Computed minimum direct gaps of crystals of four elements

We calculated minimum direct gaps for 7 crystals of four elements. The method was AM05. The program was SIESTA 5.4.2. The results are listed below. Before these calculations, all structures had been relaxed with PBE. Unlike the other columns, the mean atomic mass needs no calculation. It is fixed by the formula.

| crystal | minimum direct gap (eV) | mean atomic mass (u) |
|---|---|---|
| Mg5TeSe3S (Imm2) | 2.0 | 52 |
| LiPb2IO6 (Fm-3m) | 2.1 | 64 |
| ZrHf2SnO8 (P-42m) | 3.8 | 58 |
| Sr2NbInO6 (Amm2) | 3.1 | 48 |
| Hf2TiSiO8 (Cmm2) | 2.0 | 47 |
| TiAl2PbO6 (I-42m) | 1.5 | 41 |
| InGaZnO4 (R3m) | 1.2 | 45 |

- The minimum direct gap ranges from 1.2 eV for InGaZnO4 to 3.8 eV for ZrHf2SnO8.
- A higher mean atomic mass tends to go with a larger minimum direct gap.
- Mg5TeSe3S and Sr2NbInO6 are one exception to this. The mean atomic mass of Mg5TeSe3S is higher (52 u against 48 u). Its minimum direct gap is smaller (2.0 eV against 3.1 eV).

The data do not establish that all of these crystals can be made. A number of them have only been calculated.